Crystals of two elements: volume per atom and density

Here you will find calculated values of the volume per atom and density for 12 crystals of two elements. The calculations were done with PBEsol in VASP 6.6.1. The mean atomic mass depends only on the formula and is listed for reference, not as a calculated result.

| crystal | structure | volume per atom (Å³) | density (g/cm³) | mean atomic mass (u) |
|---|---|---|---|---|
| TiAl3 | Cu3Au type | 15.40 | 3.5 | 32.2 |
| TiH | zinc blende | 9.89 | 4.1 | 24.4 |
| TiS | WC type | 14.34 | 4.6 | 40.0 |
| CuF2 | P2_1/c | 11.22 | 5.0 | 33.8 |
| BAs | I-4m2 | 13.63 | 5.2 | 42.9 |
| NbAs | rock salt | 17.71 | 7.9 | 83.9 |
| Al2Au | I4/mcm | 17.17 | 8.1 | 83.6 |
| HfSi | rock salt | 18.59 | 9.2 | 103.3 |
| MgW | Pmma | 17.37 | 9.9 | 104.1 |
| LaRu2 | cubic Laves | 18.29 | 10.3 | 113.7 |
| PtGe | Pnma | 16.15 | 13.8 | 133.9 |
| Hf2C | I4/mcm | 14.27 | 14.3 | 123.0 |

The density ranges from 3.5 g/cm³ for TiAl3 to 14.3 g/cm³ for Hf2C. Crystals with a higher density mostly have a higher mean atomic mass as well, though not in every case. Compare TiH with TiAl3. Although TiH has the higher density (4.1 g/cm³, against 3.5 g/cm³ for TiAl3), its mean atomic mass of 24.4 u is lower than the 32.2 u of TiAl3. Although the atoms of TiAl3 are heavier, TiAl3 has the lower density. This is because each atom occupies more space: 15.40 Å³, compared with 9.89 Å³ in TiH. The 3 crystals that contain titanium have a mean density of 4.1 g/cm³, and the others one of 9.3 g/cm³.